Films with (110) faces: surface energy and mean nearest-neighbour distance

This memo covers 10 films with (110) faces. Their surface energy and mean nearest-neighbour distance were calculated with UPET using PET-OMat-S, and the results are tabulated below.

| crystal | crystal structure | film | surface energy (J/m²) | mean nearest-neighbour distance (Å) |
|---|---|---|---|---|
| Ni(110) | fcc | 3.7 Å | 2.420 | 2.3481 |
| MnCo(110) | CsCl type | 7.9 Å | 2.393 | 2.4106 |
| Fe3Co2Ni(110) | P4/mmm | 4.1 Å | 2.048 | 2.3714 |
| TiCoSb(110) | half-Heusler | 6.2 Å | 1.734 | 2.4621 |
| CoSi2(110) | fluorite | 15.0 Å | 1.634 | 2.3087 |
| Al2Cu(110) | antifluorite | 8.2 Å | 1.272 | 2.4964 |
| LuSe(110) | rock salt | 7.8 Å | 0.597 | 2.7939 |
| GePb(110) | zinc blende | 13.7 Å | 0.465 | 2.7946 |
| Li2SnPb(110) | Heusler | 9.9 Å | 0.397 | 3.0461 |
| NaCl(110) | rock salt | 11.9 Å | 0.317 | 2.7660 |

There is a general tendency for the mean nearest-neighbour distance to be smaller where the surface energy is higher. This does not hold for every pair. MnCo(110) has the higher surface energy (2.393 J/m² against 1.634 J/m² for CoSi2(110)), yet its mean nearest-neighbour distance is larger: 2.4106 Å against 2.3087 Å. For mean nearest-neighbour distance, the extremes are Li2SnPb(110) at 3.0461 Å and CoSi2(110) at 2.3087 Å, the former being the largest and the latter the smallest in the table.